Mean nearest-neighbour distance, band gap, surface energy and electron affinity of films that contain antimony

Calculations with PBEsol in VASP gave the mean nearest-neighbour distance, band gap, surface energy and electron affinity of 9 films that contain antimony shown in the table.

```
crystal          crystal structure    film  mean nearest-neighbour distance (Å)  band gap (eV)  surface energy (J/m²)  electron affinity (eV)
CuSbS2(100)                   Pnma  15.0 Å                                2.329            0.2                   0.47                    4.89
Sb4Te3S3(010)                   Cm   4.1 Å                                2.546            1.4                   0.20                    3.66
NaSbTeSe(11-20)                R3m   4.2 Å                                2.687            1.6                   0.24                    2.95
CdSb(001)                     Pbca   8.5 Å                                2.787            0.7                   0.32                    3.84
Ca2SbCl(11-20)                P3m1   6.9 Å                                2.798            1.0                   0.54                    2.88
InSb(110)              zinc blende   9.2 Å                                2.814            0.7                   0.43                    3.88
Ca4Sb2Se(11-20)              P-6m2   7.4 Å                                2.887            0.7                   0.59                    3.00
KMgSb(10-10)                P6_3mc   8.3 Å                                2.947            0.8                   0.35                    1.87
NaSbTe2(11-20)                R-3m   6.5 Å                                3.041            0.2                   0.49                    4.19
```

Electron affinity and band gap tend to move in opposite directions across the table. One exception: electron affinity is 3.66 eV for Sb4Te3S3(010) and 1.87 eV for KMgSb(10-10), while band gap is 1.4 eV for Sb4Te3S3(010) and 0.8 eV for KMgSb(10-10), so the band gap of Sb4Te3S3(010) is larger despite its larger electron affinity. Similar electron affinity does not imply similar band gap: NaSbTeSe(11-20) has 2.95 eV and 1.6 eV, Ca4Sb2Se(11-20) has 3.00 eV and 0.7 eV.